**Calculated lattice parameter a and maximum zone-centre phonon frequency without LO shift of crystals with the rock-salt structure**

This table gives calculated values, not measured ones: the lattice parameter a and maximum zone-centre phonon frequency without LO shift of 11 crystals with the rock-salt structure, obtained with optB88-vdW in CP2K 2026.2.

| crystal | a (Å) | max. phonon at Γ, no LO shift (cm⁻¹) |
|---|---|---|
| LaBi | 6.6787 | 105.6 |
| YBi | 6.3405 | 134.8 |
| LaAs | 6.2094 | 130.1 |
| ScBi | 6.0477 | 176.6 |
| PdTe | 5.6688 | 133.4 |
| AlAs | 5.3373 | 144.4 |
| YN | 4.9044 | 183.7 |
| TaC | 4.4679 | 540.4 |
| GaN | 4.2945 | 217.7 |
| TiN | 4.2507 | 505.0 |
| AlN | 4.0636 | 433.4 |

The largest lattice parameter a belongs to LaBi (6.6787 Å), the smallest to AlN (4.0636 Å). In general, the maximum zone-centre phonon frequency without LO shift falls as the lattice parameter a rises, although not in every case.

TaC departs from this tendency: its lattice parameter a is larger than that of AlN (4.4679 Å against 4.0636 Å), yet its maximum zone-centre phonon frequency without LO shift is higher (540.4 cm⁻¹ against 433.4 cm⁻¹). GaN and TiN have nearly the same lattice parameter a (4.2945 Å and 4.2507 Å) but clearly different values of the maximum zone-centre phonon frequency without LO shift (217.7 cm⁻¹ and 505.0 cm⁻¹). With only one element exchanged down its group, the lattice parameter a grows step by step: ScBi 6.0477 Å, YBi 6.3405 Å, LaBi 6.6787 Å.